### Calculated effective electron mass and minimum direct gap of crystals that contain antimony

The table below lists the effective electron mass and minimum direct gap of 13 crystals that contain antimony, calculated with LAK in VASP. Prior to these calculations, the crystal structures were relaxed with r2SCAN.

| crystal | structure | electron mass (mₑ) | minimum direct gap (eV) |
|---|---|---|---|
| GaInSb2 | Pmn2_1 | 0.022 | 0.3 |
| AlGaIn2Sb2As2 | Cm | 0.064 | 0.6 |
| Ga5SbAs3P | Cm | 0.080 | 1.2 |
| GaAlSb2 | Cm | 0.132 | 0.9 |
| Al5InSb4As2 | P3m1 | 0.136 | 1.0 |
| ZnAlSbTe | R3m | 0.163 | 1.9 |
| Al4Sb3As | Amm2 | 0.179 | 1.1 |
| Na2AgSbBr6 | Fm-3m | 0.289 | 2.4 |
| Li2AgSbBr6 | Fm-3m | 0.289 | 2.4 |
| Cs2AgSbBr6 | Fm-3m | 0.290 | 2.4 |
| BaSrSb2O6 | Cm | 0.317 | 2.3 |
| NaSbO3 | Cmcm | 0.421 | 1.9 |
| Nb2VSbO10 | Pm | 1.317 | 1.5 |

The largest effective electron mass in the table belongs to Nb2VSbO10, at 1.317 mₑ, while the smallest is that of GaInSb2, at 0.022 mₑ. A tendency can be observed for the minimum direct gap to be larger in crystals whose effective electron mass is larger, though not without exceptions. Nb2VSbO10 departs from this tendency: its effective electron mass is larger than that of Na2AgSbBr6 (1.317 mₑ against 0.289 mₑ), yet its minimum direct gap is smaller (1.5 eV against 2.4 eV). Averaged over the 3 crystals that contain oxygen, the effective electron mass is 0.685 mₑ. For the others, the mean is 0.164 mₑ.